**Formation energy, lattice parameter a and band gap: results for crystals of space group R3 that contain sulfur**

Here are the calculated formation energy, lattice parameter a and band gap of 6 crystals of space group R3 that contain sulfur. Method: optB88-vdW, run in CP2K 2026.2.

| crystal | formation energy (eV/atom) | a (Å) | band gap (eV) |
|---|---|---|---|
| Hf3Se5S | -1.52 | 6.489 | 0.67 |
| Na2TaNbS6 | -1.15 | 6.732 | 0.92 |
| Zr3SeS5 | -1.79 | 6.381 | 0.70 |
| Hf3SeS5 | -1.80 | 6.307 | 0.97 |
| Li2TaNbS6 | -1.20 | 6.309 | 0.84 |
| NaLiTaNbS6 | -1.16 | 6.557 | 0.88 |

Where the lattice parameter a is larger, the formation energy is usually higher too. Compare Hf3Se5S and Li2TaNbS6. Hf3Se5S has a larger lattice parameter a (6.489 Å, against 6.309 Å for Li2TaNbS6), but a lower formation energy (-1.52 eV/atom, against -1.20 eV/atom).